### Table of band gap and electron affinity: films that contain sulfur

The table gives band gap and electron affinity for 9 films that contain sulfur, calculated with r2SCAN+D3(BJ)-ATM in the unnamed code.

```
crystal              crystal structure                    film  band gap (eV)  electron affinity (eV)
Ag2S3(010)                        Fdd2                  12.3 Å           1.58                     3.9
ZrSO(101)                       P4/nmm                   9.3 Å           1.63                     3.9
Sr3Ca3Ti6S4O14(100)                  –   8 Å, S at the surface           1.63                     5.7
In4CdSb4S(11-20)                   R3m                   9.1 Å           1.23                     3.7
Mg2ZnCd2S5(100)                   Imm2                   6.0 Å           2.51                     3.6
CaSO4(001)                        Cmcm                  10.5 Å           6.35                     1.1
Na2Nb2SO5(10-11)                     –   9 Å, S at the surface           3.17                     3.5
ZnHg2Te2S(010)                       –  13 Å, S at the surface           0.54                     4.7
ZnAlPS(11-20)                      R3m                  13.4 Å           2.17                     3.9
```

At the ends of the band gap range stand ZnHg2Te2S(010), with 0.54 eV, and CaSO4(001), with 6.35 eV. A larger electron affinity tends to go with a smaller band gap, with some exceptions. The tendency fails for Sr3Ca3Ti6S4O14(100) and In4CdSb4S(11-20): electron affinity 5.7 eV against 3.7 eV, band gap 1.63 eV against 1.23 eV. The crystal with the larger electron affinity, Sr3Ca3Ti6S4O14(100), has the larger band gap. The band gap averages 3.19 eV among the 4 crystals that contain oxygen and 1.61 eV among the rest.